Below are the maximum atomic spin moment and Fermi velocity of 9 crystals that contain iron. These were computed, not measured. We used PBEsol as run in GPAW. Before these calculations, the structures were relaxed with PBE. Unlike the other columns, the mean atomic mass was not computed. It was derived from the formula.

```
crystal    structure  max. spin moment of an atom (μB)  mean Fermi velocity (×10⁵ m/s)  mean atomic mass (u)
FePd       NiAs type                              2.89                           3.507                  81.1
FeNiPt2       P4/mmm                              3.14                           3.219                 126.2
FeCo3         P4/mmm                              2.54                           3.072                  58.2
MnFeNiPt        Pmmm                              3.18                           2.987                  91.1
Fe3Pt     Cu3Au type                              2.69                           2.927                  90.7
FeCoPt2        I-4m2                              2.92                           2.813                 126.2
MnFeCo2         P2/m                              2.48                           2.502                  57.2
AlFeNiRu       F-43m                              2.85                           2.388                  60.6
FeAg3     Cu3Au type                              2.98                           2.097                  94.9
```

We saw a tendency in the table. Where the mean atomic mass was higher, the maximum atomic spin moment was mostly larger too. An exception appeared with FeCoPt2. Its mean atomic mass of 126.2 u exceeded the 91.1 u of MnFeNiPt. Its maximum atomic spin moment of 2.92 μB was nonetheless smaller than that of MnFeNiPt, which was 3.18 μB. The mean maximum atomic spin moment was 2.65 μB for the 3 crystals that contain cobalt. It was 2.96 μB for all other crystals.